For 7 sheets that contain sulfur, the mean nearest-neighbour distance and ionisation energy were calculated with HSE06+D3 using VASP, and the results are collected in the table below.

| crystal | form | mean nearest-neighbour distance (Å) | ionisation energy (eV) |
|---|---|---|---|
| As2Te2S | single layer | 2.73 | 5.168 |
| InSbS | 2 layers | 2.62 | 5.635 |
| InS | 3 layers | 2.52 | 6.473 |
| ZrS3 | single layer | 2.32 | 6.593 |
| PdPt3S8 | single layer | 2.37 | 6.952 |
| ZrHf4S10 | 2 layers | 2.53 | 7.002 |
| V2Pd3S8 | 3 layers | 2.16 | 7.392 |

There is a general tendency for the mean nearest-neighbour distance to fall as the ionisation energy rises: a higher ionisation energy mostly goes with a smaller mean nearest-neighbour distance. ZrHf4S10 and ZrS3 go against this tendency. The ionisation energy is higher for ZrHf4S10 (7.002 eV) than for ZrS3 (6.593 eV), whereas the mean nearest-neighbour distance of ZrHf4S10, 2.53 Å, is larger than that of ZrS3, 2.32 Å.